The table below lists the band gap and formation energy of 7 crystals that contain sodium, calculated with PBEsol in VASP. The mean atomic mass requires no calculation, since it is determined by the formula alone.

```
crystal    structure  band gap (eV)  mean atomic mass (u)  formation energy (eV/atom)
Na2TaNbO6        R3m            2.2                 41.58                       -2.65
Na2HfMoO6         R3            1.8                 41.64                       -2.52
Na3AsSe3         R3c            1.7                 54.40                       -0.77
NaBiS2          Cccm            0.9                 74.02                       -0.76
NaCdCuTe2      P-4m2            0.3                 90.83                       -0.25
NaAg4Sb2        R-3m            0.0                 99.71                       -0.08
NaAuTe      P6_3/mmc            0.0                115.85                       -0.49
```

In general, a larger band gap goes with a lower formation energy, although the trend is not strict. NaCdCuTe2 and NaAuTe run against this tendency. NaCdCuTe2 has the larger band gap of the two (0.3 eV and 0.0 eV), while its formation energy is higher (-0.25 eV/atom and -0.49 eV/atom). Of all entries, NaAg4Sb2 shows the highest formation energy and Na2TaNbO6 the lowest, with values of -0.08 eV/atom and -2.65 eV/atom.

As is usual for PBEsol, the calculated band gaps tend to be smaller than measured values.